**Calculated Fermi velocity and mean nearest-neighbour distance of crystals of space group P-6m2**

Table 1 lists the Fermi velocity and mean nearest-neighbour distance of 13 crystals of space group P-6m2, calculated at the PBEsol level with VASP.

| crystal | mean Fermi velocity (×10⁵ m/s) | mean nearest-neighbour distance (Å) |
|---|---|---|
| TaCrN2 | 2.117 | 2.0989 |
| Ti2IN | 2.395 | 2.3670 |
| Co2NiCu | 3.206 | 2.4381 |
| Al3Co | 3.877 | 2.5077 |
| VBC | 4.269 | 1.8427 |
| CoCu3 | 4.350 | 2.4844 |
| CoIrRu2 | 4.384 | 2.5538 |
| Cu3Ru | 4.464 | 2.5400 |
| Al3Rh | 5.305 | 2.6056 |
| Al3Ir | 5.942 | 2.6203 |
| Pd2BiSb | 7.814 | 2.7675 |
| AlCu3 | 8.619 | 2.5265 |
| Cu3Au | 10.278 | 2.5494 |

With few exceptions, the mean nearest-neighbour distance is larger where the Fermi velocity is higher. For AlCu3 and CoIrRu2, the trend does not hold: the Fermi velocity is 8.619 ×10⁵ m/s for AlCu3 and 4.384 ×10⁵ m/s for CoIrRu2, whereas the mean nearest-neighbour distance is 2.5265 Å and 2.5538 Å, respectively, so the mean nearest-neighbour distance of AlCu3 is smaller.

VBC and CoCu3 have nearly the same Fermi velocity (4.269 ×10⁵ m/s and 4.350 ×10⁵ m/s) but clearly different mean nearest-neighbour distances (1.8427 Å and 2.4844 Å). Of all entries, Cu3Au has the highest Fermi velocity (10.278 ×10⁵ m/s) and TaCrN2 the lowest (2.117 ×10⁵ m/s).